Elastic constant C33, Young's modulus and lattice parameter a of crystals of space group R3m that contain carbon

Here are calculated values for 12 crystals of space group R3m that contain carbon, covering elastic constant C33, Young's modulus and lattice parameter a, obtained with PET-OMAD-S using UPET.

| crystal | C33 (GPa) | Young's modulus (GPa) | a (Å) |
|---|---|---|---|
| Si7GeC8 | 503.6 | 400 | 3.10 |
| NbGaGeC | 242.3 | 46 | 3.36 |
| Si4SnC5 | 475.3 | 345 | 3.17 |
| GePb2C | 90.3 | 49 | 4.03 |
| ZrSiGeC | 162.4 | 57 | 3.71 |
| TaNb2WC4 | 443.8 | 370 | 3.13 |
| Si3GeSnC3 | 300.6 | 198 | 3.35 |
| HfTaC2 | 288.9 | 163 | 3.46 |
| TiTa2NbC4 | 435.8 | 393 | 3.12 |
| Hf3CN | 329.4 | 259 | 3.23 |
| W2Si3C5 | 492.6 | 253 | 3.09 |
| Si3Pb2C5 | 347.4 | 219 | 3.31 |

The lattice parameter a is largest for GePb2C, at 4.03 Å, and smallest for W2Si3C5, at 3.09 Å. There is a general tendency for the elastic constant C33 to be lower where the lattice parameter a is larger, with some exceptions. One pair that goes against the trend is Si4SnC5 and TiTa2NbC4. The lattice parameter a is 3.17 Å for Si4SnC5 and 3.12 Å for TiTa2NbC4, while the elastic constant C33 is 475.3 GPa and 435.8 GPa, so the elastic constant C33 of Si4SnC5 is higher despite its larger lattice parameter a.